Electron affinity, surface energy and band gap across films with (11-20) faces

The table below lists electron affinity, surface energy and band gap for 13 films with (11-20) faces, all calculated with PBE in Quantum ESPRESSO 7.5.

```
crystal,crystal structure,film,electron affinity (eV),surface energy (J/m²),band gap (eV)
LiCl(11-20),wurtzite,9.8 Å,1.704,0.203,5.9
Al3Ga2Sb5(11-20),R3m,4.4 Å,3.747,0.406,1.2
Al2CS(11-20),P3m1,6.9 Å,3.381,1.077,1.5
TiHgN2(11-20),P3m1,3.4 Å,2.839,0.867,1.6
Al3Ga2Sb4As(11-20),R3m,8.7 Å,4.024,0.490,0.8
Mg2ZnHgTe4(11-20),R3m,4.6 Å,3.443,0.182,2.1
LuAlO3(11-20),R3c,7.9 Å,2.551,1.322,3.7
Zn3Cd2TeS4(11-20),R3m,8.1 Å,3.964,0.146,1.5
CuInS2(11-20),P3m1,7.9 Å,4.555,0.282,0.4
InCuTe2(11-20),P3m1,8.8 Å,4.265,0.215,0.3
Y2ScAlN4(11-20),R3m,4.9 Å,2.895,2.269,0.4
CdS(11-20),wurtzite,6.3 Å,4.112,0.344,2.0
La2LuYO6(11-20),P3m1,7.6 Å,1.398,0.920,2.8
```

- The electron affinity runs from 1.398 eV for La2LuYO6(11-20) up to 4.555 eV for CuInS2(11-20).
- Roughly speaking, band gap runs against electron affinity: a larger electron affinity mostly goes with a smaller band gap.
- CdS(11-20) and Y2ScAlN4(11-20) don't fit this. The electron affinity of CdS(11-20) is larger (4.112 eV vs. 2.895 eV), but its band gap of 2.0 eV is larger than the 0.4 eV of Y2ScAlN4(11-20).
- Mean electron affinity: 4.003 eV for the 4 crystals that contain sulfur, 2.985 eV for all others.